For each of 17 crystals that contain molybdenum, the table gives the minimum optical phonon frequency and density as calculated with PET-MAD-S 1.6 in UPET.

<table>
<tr><th>crystal</th><th>structure</th><th>min. optical phonon at Γ (cm⁻¹)</th><th>density (g/cm³)</th></tr>
<tr><td>VMoS5</td><td>I4mm</td><td>-71</td><td>2.4</td></tr>
<tr><td>AlAuMo2O8</td><td>P2</td><td>70</td><td>6.7</td></tr>
<tr><td>Mo2Si3Ge</td><td>P4mm</td><td>166</td><td>7.0</td></tr>
<tr><td>Al5AgWMo</td><td>P4/mmm</td><td>87</td><td>7.1</td></tr>
<tr><td>BaMoO3</td><td>cubic perovskite</td><td>145</td><td>7.1</td></tr>
<tr><td>VMoC2</td><td>P4/mmm</td><td>-124</td><td>7.3</td></tr>
<tr><td>TiMoBi2O8</td><td>C2</td><td>26</td><td>7.3</td></tr>
<tr><td>Al3Mo4</td><td>P6/mmm</td><td>156</td><td>7.4</td></tr>
<tr><td>ScNbMo2</td><td>P2/m</td><td>146</td><td>7.9</td></tr>
<tr><td>ZrMoN2</td><td>R-3m</td><td>-128</td><td>8.1</td></tr>
<tr><td>NbMo3C2N2</td><td>Pmm2</td><td>179</td><td>8.5</td></tr>
<tr><td>Zr3WMo2N6</td><td>P3m1</td><td>76</td><td>9.0</td></tr>
<tr><td>Hf2Mo3SiCN3</td><td>Imm2</td><td>-77</td><td>9.4</td></tr>
<tr><td>WMoSiC</td><td>Pmm2</td><td>121</td><td>10.3</td></tr>
<tr><td>TaMo3N4</td><td>P2/m</td><td>-211</td><td>10.7</td></tr>
<tr><td>W3Mo3B2P2</td><td>Amm2</td><td>96</td><td>12.0</td></tr>
<tr><td>Nb4W3Mo</td><td>Pm</td><td>83</td><td>12.5</td></tr>
</table>

The minimum optical phonon frequency does not follow the density in any consistent way here. Within the table, the 3 crystals that contain niobium show a mean minimum optical phonon frequency of 136 cm⁻¹, compared with 24 cm⁻¹ for those that do not. The table reports imaginary phonon frequencies as negative values. A structure with at least one imaginary frequency is not stable in this form. Calculations of this kind do not show whether all of these crystals can be made. Some of them exist only on paper.